Below are the calculated density and mean nearest-neighbour distance of 14 crystals of space group C2/m. The calculations used PET-MAD-S 1.6+D3(BJ) as implemented in UPET 0.3.1. The mean atomic mass depends only on the formula of a crystal and is therefore not part of the calculated results.

```
crystal	density (g/cm³)	mean atomic mass (u)	mean nearest-neighbour distance (Å)
Bi4Sb2Te9	7.18	149	3.048
InCuBr4	5.23	83	2.657
In4Se3S	5.27	91	2.599
Hg3Bi2S2Cl8	5.68	91	2.587
ZrHfSn2S8	4.57	64	2.553
CaMgCl4	2.31	34	2.546
Ti2Sn3S10	3.97	51	2.478
WSeS	8.39	98	2.442
AlCl3	2.51	33	2.324
Sc4InN5	5.30	36	2.217
ZrO2	4.62	41	2.004
SnO2	5.97	50	1.987
GeSn3O8	6.83	46	1.957
TiSiO4	3.95	23	1.798
```

Among these crystals, Bi4Sb2Te9 has the largest mean nearest-neighbour distance, 3.048 Å, and TiSiO4 has the smallest, 1.798 Å. In most pairs of crystals, the one with the higher mean atomic mass also has the larger mean nearest-neighbour distance. The comparison of SnO2 with CaMgCl4 runs against the tendency: the mean atomic mass of SnO2 is higher (50 u against 34 u), whereas its mean nearest-neighbour distance is smaller (1.987 Å against 2.546 Å).